### Bulk modulus, Poisson's ratio and Young's modulus of crystals that contain zirconium

For 9 crystals that contain zirconium, the bulk modulus, Poisson's ratio and Young's modulus were computed at the HSE06 level with VASP 6.6.1. The results are collected in the table.

```
crystal                    bulk modulus (GPa)  Poisson's ratio  Young's modulus (GPa)
ZrIrSb (half-Heusler)                  169.39             0.29                    214
MgZrInIr (F-43m)                       144.43             0.32                    155
ZrSiSe4 (I4_1/amd)                      72.44             0.29                     91
Ba2ZrTiO6 (Fm-3m)                      175.96             0.24                    272
ZrSiO4 (I4_1/amd)                      228.69             0.30                    280
BaZrO3 (cubic perovskite)              165.57             0.24                    254
ZrSiS4 (I4_1/amd)                       88.40             0.29                    113
MgZrAlIr (F-43m)                       154.64             0.30                    184
MgZrTlIr (F-43m)                       140.72             0.37                    110
```

The bulk modulus ranges from 72.44 GPa for ZrSiSe4 to 228.69 GPa for ZrSiO4. Where the Young's modulus is higher, the bulk modulus is, as a rule, higher too. An exception is formed by BaZrO3 and ZrIrSb: the Young's modulus of BaZrO3 (254 GPa) is higher than that of ZrIrSb (214 GPa), yet its bulk modulus (165.57 GPa) is lower than that of ZrIrSb (169.39 GPa).